## Table of density, lattice parameter a and effective electron mass for crystals of space group P3_121

Calculated with PBE in Quantum ESPRESSO: density, lattice parameter a and effective electron mass for 7 crystals of space group P3_121.

```
crystal  density (g/cm³)  a (Å)  electron mass (mₑ)
TiO2                2.20   5.75                 1.2
SnO2                4.56   5.46                 0.4
GaBiO4              5.62   5.29                 0.4
GaAsO4              3.96   5.10                 0.4
GeO2                4.03   5.09                 0.4
SiO2                2.49   5.02                 0.5
BeF2                2.15   4.86                 0.7
```

Of all entries, GaBiO4 has the highest density, 5.62 g/cm³, and BeF2 the lowest density, 2.15 g/cm³. On the whole, effective electron mass runs against density: the higher the density, the smaller the effective electron mass, with exceptions. Compare TiO2 and BeF2. TiO2 has a higher density (2.20 g/cm³ vs 2.15 g/cm³), but its effective electron mass is larger: 1.2 mₑ vs 0.7 mₑ. Replacing one element by the next of its group, going down, raises density each time: SiO2 2.49 g/cm³, GeO2 4.03 g/cm³, SnO2 4.56 g/cm³.